# Reading a table of crystals of space group Pmn2_1: density and mean nearest-neighbour distance

Consider the following 13 crystals of space group Pmn2_1. Their density and mean nearest-neighbour distance were calculated using SevenNet at the SevenNet-l3i5 level, and the results are given in the table. The mean atomic mass is not a result of the calculations. It follows directly from the chemical formula.

```
crystal     mean atomic mass (u)  density (g/cm³)  mean nearest-neighbour distance (Å)
LaAlNiSb                    86.6              6.4                                 2.69
NiRuSiSn                    76.6              8.0                                 2.42
TiCo2NiSi2                  46.8              6.5                                 2.33
MnCo2MoP2                   55.1              7.8                                 2.27
CdCu2SiS4                   49.5              4.2                                 2.25
TiSnO4                      38.4              5.5                                 2.01
ZrGeO4                      38.0              5.5                                 1.97
GeSnO4                      42.6              6.3                                 1.96
Na2CoGeO4                   30.2              3.6                                 1.93
ScTaO4                      48.3              4.0                                 1.92
TiGeO4                      30.7              5.0                                 1.92
TiSiO4                      23.3              4.1                                 1.83
CuSiO3                      27.9              3.4                                 1.67
```

The mean nearest-neighbour distance is largest for LaAlNiSb (2.69 Å) and smallest for CuSiO3 (1.67 Å). As a general tendency, where the mean atomic mass is higher, the mean nearest-neighbour distance is larger too.

Compare ScTaO4 with ZrGeO4: ScTaO4 has the higher mean atomic mass, 48.3 u as against 38.0 u, and yet its mean nearest-neighbour distance (1.92 Å) is smaller than that of ZrGeO4 (1.97 Å). A tidy trend appears in TiSiO4 1.83 Å, TiGeO4 1.92 Å, TiSnO4 2.01 Å, where the mean nearest-neighbour distance goes up with each step down the group.